### Crystals that contain molybdenum, density and mean nearest-neighbour distance

Calculated density and mean nearest-neighbour distance of 16 crystals that contain molybdenum are given below. Method: PET-OMAD-S. Program: UPET. Mean atomic masses are taken from the formulas, not from the calculations.

\begin{tabular}{lrrrr}
\hline
crystal & structure & density (g/cm³) & mean nearest-neighbour distance (Å) & mean atomic mass (u) \\
\hline
WMo3 & Cmmm & 12.69 & 2.71 & 117.9 \\
Ta2Co3Mo3 & Amm2 & 12.22 & 2.53 & 103.3 \\
HfMo3N4 & P-3m1 & 10.61 & 2.18 & 65.3 \\
TaMoCN & P-6m2 & 10.39 & 2.09 & 75.7 \\
CoNiCuMo & I-4m2 & 9.90 & 2.51 & 69.3 \\
TaNbWMoAs8 & Cm & 9.29 & 2.56 & 96.1 \\
MoN & WC type & 9.23 & 2.17 & 55.0 \\
Ti3Mo4 & C2/m & 8.11 & 2.65 & 75.3 \\
VMoN2 & P4/mmm & 7.86 & 2.10 & 43.7 \\
Nb2Mo2Se5S & Pm & 7.23 & 2.51 & 80.5 \\
Ti2Mo2CN & I-4m2 & 7.05 & 2.02 & 52.3 \\
Mo3Si5Ge & Cm & 6.83 & 2.59 & 55.7 \\
Ti4MoN5 & R-3m & 6.32 & 2.10 & 35.7 \\
WMoO6 & Fm-3m & 5.69 & 1.90 & 47.0 \\
MoSe3 & ReO3 type & 4.76 & 2.44 & 83.2 \\
CaMgMo2N6 & Cm & 4.09 & 1.81 & 34.0 \\
\hline
\end{tabular}

In most cases, the larger the mean nearest-neighbour distance, the higher the mean atomic mass. Mo3Si5Ge and MoSe3 depart from this. The mean nearest-neighbour distance of Mo3Si5Ge is larger (2.59 Å against 2.44 Å), but its mean atomic mass is lower (55.7 u against 83.2 u).

The same departure occurs for HfMo3N4 relative to TaMoCN: with mean nearest-neighbour distance at 2.18 Å against 2.09 Å, the mean atomic mass of HfMo3N4 is lower, at 65.3 u against 75.7 u. Of the crystals listed, WMo3 has the largest mean nearest-neighbour distance and CaMgMo2N6 the smallest. The mean nearest-neighbour distance of TaMoCN (2.09 Å) is close to that of Ti4MoN5 (2.10 Å). Their mean atomic masses differ clearly: 75.7 u against 35.7 u.